The table lists ionisation energy, electron affinity and minimum direct gap for 15 films that contain gallium. All values were calculated with PBE in GPAW 26.7.0. The structures were not relaxed with the method used here. They were relaxed with LDA first.

\begin{tabular}{lrrrrr}
\hline
crystal & crystal structure & film & ionisation energy (eV) & electron affinity (eV) & minimum direct gap (eV) \\
\hline
AlGaSbAs(11-20) & R3m & 4.1 Å & 5.161 & 3.67 & 1.58 \\
Ga2SbP(11-20) & – & 8 Å, Sb at the surface & 4.856 & 3.98 & 1.28 \\
GaSb(11-20) & wurtzite & 12.8 Å & 4.596 & 3.86 & 1.07 \\
Ga3SbAs2(10-10) & – & 10 Å, Sb at the surface & 4.078 & 3.82 & 0.47 \\
AlGa2Sb3(11-20) & P3m1 & 8.6 Å & 4.626 & 4.00 & 1.10 \\
AlGaO3(11-20) & R3c & 7.3 Å & 7.035 & 4.68 & 2.35 \\
GaInO3(10-10) & P6\_3/mmc & 11.4 Å & 5.895 & 4.65 & 1.35 \\
Al2Ga3P5(010) & Cm & 5.7 Å & 5.519 & 5.10 & 0.70 \\
Al2Ga2In2As5P(11-20) & – & 8 Å, P at the surface & 5.062 & 3.91 & 1.45 \\
GaBSbAs(11-20) & R3m & 7.6 Å & 4.729 & 4.11 & 0.96 \\
Ga2BiAs(11-20) & R3m & 10.5 Å & 4.326 & 3.99 & 0.36 \\
GaP(10-10) & wurtzite & 6.6 Å & 5.279 & 3.82 & 1.67 \\
Ga3SbP2(11-20) & P3m1 & 7.9 Å & 4.936 & 4.06 & 1.26 \\
GaIn3Te4(100) & I-42m & 4.1 Å & 4.539 & 4.14 & 0.59 \\
GaAs(10-10) & – & 10 Å, As at the surface & 4.889 & 3.80 & 1.15 \\
\hline
\end{tabular}

At 2.35 eV, the minimum direct gap of AlGaO3(11-20) is the largest here. The minimum direct gap of Ga2BiAs(11-20), 0.36 eV, is the smallest. Most pairs of crystals follow one pattern. The one with the larger minimum direct gap also has the higher ionisation energy. Not every pair fits. For Ga2SbP(11-20) the minimum direct gap is 1.28 eV, for Al2Ga3P5(010) it is 0.70 eV, so Ga2SbP(11-20) has the larger minimum direct gap. Its ionisation energy, 4.856 eV, is still lower than that of Al2Ga3P5(010), 5.519 eV.